For 11 crystals of space group Amm2, the density, formation energy and mean nearest-neighbour distance were calculated in SevenNet 0.13.0 with SevenNet-0, and the table collects the results. The mean atomic mass needed no calculation beyond the formula.

```
crystal     mean atomic mass (u)  density (g/cm³)  formation energy (eV/atom)  mean nearest-neighbour distance (Å)
Hf2VRu3Si3                    88              9.7                      -0.830                                 2.53
Zr2HfGeO8                     47              6.8                      -2.857                                 1.98
BaSrZn2O4                     52              5.7                      -2.067                                 2.18
ZnPt3S4O2                     81              8.4                      -0.343                                 2.19
ZrHf6TiO16                    61              9.0                      -3.444                                 2.02
TiTaSi4                       57              6.4                      -0.512                                 2.53
RbLiTa2O6                     55              7.0                      -2.624                                 2.03
MgZn3O4                       36              4.6                      -1.746                                 1.97
Si15C                         27              2.4                       0.103                                 2.25
LiMg14Ti                      25              1.8                       0.050                                 3.09
NbGeO3                        43              5.1                      -1.803                                 1.93
```

Where the density was higher, the mean atomic mass was usually higher too. A counterexample was Zr2HfGeO8 compared with BaSrZn2O4. Its density of 6.8 g/cm³ exceeded the 5.7 g/cm³ of BaSrZn2O4, but its mean atomic mass of 47 u was lower than the 52 u of BaSrZn2O4. The atoms of BaSrZn2O4 were heavier, yet it was less dense than Zr2HfGeO8. The reason was the volume per atom, 15.27 Å³ for BaSrZn2O4 and 11.49 Å³ for Zr2HfGeO8. The density ranged from 1.8 g/cm³ for LiMg14Ti to 9.7 g/cm³ for Hf2VRu3Si3. Across the table, the 3 crystals that contain hafnium had a mean density of 8.5 g/cm³, and the others one of 5.2 g/cm³.